This entry gives shear modulus, minimum optical phonon frequency, elastic constant C12 and elastic constant C33 for 10 crystals that contain titanium. The values come from PET-OMat-S calculations in UPET.

| crystal | structure | shear modulus (GPa) | min. optical phonon at Γ (cm⁻¹) | C12 (GPa) | C33 (GPa) |
|---|---|---|---|---|---|
| TiCo6Si3Pb3 | P3m1 | 38 | −113.30 | 119.64 | 318.12 |
| TiAlBi2O6 | R3 | 43 | 66.40 | 119.86 | 124.35 |
| Ti3Ta3Al2 | R32 | 45 | 78.45 | 104.72 | 174.72 |
| Ti3Co | P4/mmm | 51 | 151.54 | 92.87 | 183.46 |
| Ti2TaCo8Mo | P3m1 | 87 | 41.90 | 118.30 | 318.51 |
| TiNb2N3 | P4/mmm | 102 | −184.30 | 273.14 | 522.95 |
| TiTaCo9W | P3m1 | 121 | 100.42 | 137.75 | 439.60 |
| Ti4SiN3 | P6_3/mmc | 128 | 72.05 | 134.41 | 362.24 |
| Hf2TiVN4 | I4/mmm | 131 | −25.73 | 107.75 | 528.48 |
| TiTa5C6 | P-3m1 | 180 | 70.24 | 176.53 | 494.42 |

A higher elastic constant C33 mostly goes with a higher shear modulus in this table. Compare TiCo6Si3Pb3 with Ti3Ta3Al2. TiCo6Si3Pb3 has the higher elastic constant C33 (318.12 GPa against 174.72 GPa), but its shear modulus is lower (38 GPa against 45 GPa). Imaginary phonon frequencies are listed here as negative numbers. Any such entry shows that the structure is unstable in this form.